## Table of density of states near the Fermi level, work function and net spin moment per atom: films that contain iron

Below are density of states near the Fermi level, work function and net spin moment per atom for 6 films that contain iron. The values come from optB88-vdW calculations run in SIESTA 5.4.2. All crystals were relaxed with PBEsol first.

| crystal | crystal structure | film | DOS within 0.2 eV of the Fermi level (states/eV per atom) | work function (eV) | net moment per atom (μB) |
|---|---|---|---|---|---|
| MnFeNiPd(110) | P4mm | 7.6 Å | 0.72 | 4.39 | 1.908 |
| FeTe2(001) | Pnnm | 7.7 Å | 0.40 | 4.62 | 0.333 |
| Mn3FeTe4(10-10) | P-3m1 | 7.1 Å | 0.81 | 4.62 | 1.606 |
| Mn2Fe3(010) | Fmmm | 7.8 Å | 1.37 | 4.73 | 1.806 |
| Fe2NiPt(110) | Pmmm | 6.3 Å | 0.83 | 4.94 | 1.694 |
| FeNiPt2(110) | Pmmm | 4.3 Å | 1.20 | 5.17 | 1.154 |

The table shows a tendency: a larger work function goes mostly with a higher density of states near the Fermi level. The tendency does not always hold. For FeTe2(001), the work function is larger than for MnFeNiPd(110) (4.62 eV against 4.39 eV), and still its density of states near the Fermi level is lower (0.40 states/eV per atom against 0.72 states/eV per atom). Of all entries, Mn2Fe3(010) shows the highest density of states near the Fermi level (1.37 states/eV per atom) and FeTe2(001) the lowest (0.40 states/eV per atom).